## Density of states at the Fermi level and Fermi velocity across crystals of three elements

The table lists the density of states at the Fermi level and Fermi velocity of 7 crystals of three elements, calculated with PBE in FLEUR. The structures come from a prior relaxation with PBEsol. The mean atomic mass does not come from the calculations. It follows from the formula.

| crystal | DOS at the Fermi level (states/eV per atom) | mean atomic mass (u) | mean Fermi velocity (×10⁵ m/s) |
|---|---|---|---|
| AgAuHg2 (Pmm2) | 0.333 | 176.5 | 10.90 |
| TaAl2Ir (I-4m2) | 0.559 | 106.8 | 3.51 |
| In2TeS (R-3m) | 0.508 | 97.3 | 7.83 |
| TaAl2Cu (I-4m2) | 0.727 | 74.6 | 3.58 |
| TaAl2Co (I-4m2) | 0.610 | 73.5 | 3.19 |
| VNiAg (Imm2) | 0.743 | 72.5 | 3.09 |
| SrZrSi2 (Amm2) | 0.513 | 58.8 | 3.99 |

A higher density of states at the Fermi level tends to go with a lower Fermi velocity. TaAl2Cu breaks the pattern relative to TaAl2Ir. Its density of states at the Fermi level is higher (0.727 states/eV per atom against 0.559 states/eV per atom), and still its Fermi velocity is higher (3.58 ×10⁵ m/s against 3.51 ×10⁵ m/s). Averaged over the 3 crystals that contain tantalum, the Fermi velocity is 3.43 ×10⁵ m/s. The remaining crystals average 6.45 ×10⁵ m/s. The Fermi velocity peaks at 10.90 ×10⁵ m/s for AgAuHg2 and bottoms out at 3.09 ×10⁵ m/s for VNiAg.